Each row is one of 11 films with (111) faces, with its calculated electron affinity and ionisation energy. The method was PBEsol, and the program was VASP 6.6.1. PBE was used for the relaxation that preceded these calculations.

\begin{tabular}{lrrrr}
\hline
crystal & crystal structure & film & electron affinity (eV) & ionisation energy (eV) \\
\hline
SrH2(111) & fluorite & 16.9 Å & 2.9 & 3.91 \\
Mg2Sn(111) & antifluorite & 7.9 Å & 3.2 & 3.59 \\
Cs2TeCl6(111) & Fm-3m & 18.7 Å & 3.4 & 6.15 \\
Rb2TeCl6(111) & Fm-3m & 18.3 Å & 3.6 & 6.23 \\
Si(111) & diamond & 12.6 Å, H-capped & 3.9 & 4.74 \\
Ge(111) & diamond & 16.6 Å, H-capped & 4.3 & 4.39 \\
Cu2O(111) & Pn-3m & 5.0 Å & 4.6 & 5.32 \\
K2PtCl6(111) & Fm-3m & 17.3 Å & 4.9 & 6.69 \\
Cd3Br2F4(111) & – & 10 Å, Br at the surface & 5.2 & 7.13 \\
CdF2(111) & – & 10 Å, F at the surface & 5.3 & 8.32 \\
Cs2SnI6(111) & Fm-3m & 20.9 Å & 5.4 & 5.72 \\
\hline
\end{tabular}

Sort the rows by ionisation energy, and the electron affinity mostly rises along with it. One exception is Cs2TeCl6(111). Its ionisation energy is higher than that of Ge(111), 6.15 eV against 4.39 eV. Yet its electron affinity is smaller, 3.4 eV against 4.3 eV.